**Maximum shift of a host atom and outward shift of the neighbours of point defects in crystals that contain molybdenum**

This table holds 13 point defects in crystals that contain molybdenum. The maximum shift of a host atom and outward shift of the neighbours shown for each were calculated with PET-OMat-S in UPET 0.3.1.

```
crystal,crystal structure,defect,max. shift of a host atom (Å),mean outward shift of neighbours (Å)
W2MoN3,P-6m2,"W-on-Mo antisite, cell of 24 atoms",0.02,-0.02
WMoN2,Imm2,"W-on-Mo antisite (site 2 of 2), cell of 24 atoms",0.02,-0.02
NbMoN2,P-6m2,"Nb-on-Mo antisite, cell of 36 atoms",0.04,0.04
MgAlMo4,C2/m,"Al-on-Mg antisite, cell of 36 atoms",0.06,-0.02
MoTe2,–,"Mo vacancy, sheet, cell of 35 atoms",0.07,-0.06
NbMo3CN3,P3m1,"N vacancy (site 1 of 3), cell of 31 atoms",0.07,0.02
TiMoN2,P-3m1,"Ti vacancy, cell of 35 atoms",0.12,0.05
MoTeS,–,"S vacancy, sheet, cell of 35 atoms",0.14,0.09
Sr4AlMoO8,Cmmm,"Sr vacancy (site 1 of 2), cell of 27 atoms",0.21,0.09
CrW2MoN4,P3m1,"W vacancy (site 1 of 2), cell of 31 atoms",0.26,0.04
MoSnO4,Cmmm,"Mo vacancy, cell of 23 atoms",0.35,0.19
Ti3MoSi2C6,C2,"Si vacancy, cell of 35 atoms",0.52,0.45
HfMoN2,P-6m2,"Hf vacancy, cell of 31 atoms",0.57,0.05
```

No crystal in the table has an outward shift of the neighbours above that of the Si vacancy in Ti3MoSi2C6 (0.45 Å) or below that of the Mo vacancy in MoTe2 (-0.06 Å). I see a tendency for maximum shift of a host atom and outward shift of the neighbours to go up together, with some exceptions. There are exceptions, such as the Mo vacancy in MoTe2 and the Nb-on-Mo antisite in NbMoN2: the Mo vacancy in MoTe2 has the larger maximum shift of a host atom (0.07 Å against 0.04 Å), yet its outward shift of the neighbours is smaller (-0.06 Å against 0.04 Å).